For 9 crystals of three elements, the mean nearest-neighbour distance and band gap were calculated with r2SCAN+rVV10. The calculations were done in VASP 6.6.1. The table shows the results. The mean atomic mass column was not calculated. It comes from the formula of each crystal.

```
crystal	structure	mean atomic mass (u)	mean nearest-neighbour distance (Å)	band gap (eV)
Cs2GeCl6	Fm-3m	61.2	2.5982	2.53
Al2GaP3	P3m1	36.1	2.3608	1.81
B3AsN2	R32	22.6	1.5483	1.36
Re2Se4Cl5	P1	78.7	2.2494	0.78
ZrHf2Se6	P-31m	102.4	2.6693	0.74
VFeBi	half-Heusler	105.3	2.5463	0.64
ZnCdTe2	P-3m1	108.2	2.7479	0.60
GaInN2	P-62m	53.1	1.8959	0.59
GeSn2C	P-6m2	80.5	2.4855	0.00
```

In most cases, a higher mean atomic mass goes with a larger mean nearest-neighbour distance. One exception can be seen when GeSn2C is compared with Cs2GeCl6. GeSn2C has the higher mean atomic mass, 80.5 u against 61.2 u. But its mean nearest-neighbour distance is smaller, 2.4855 Å against 2.5982 Å. The table spans values of the mean nearest-neighbour distance from 1.5483 Å to 2.7479 Å. The top value is found for ZnCdTe2. The bottom value is found for B3AsN2.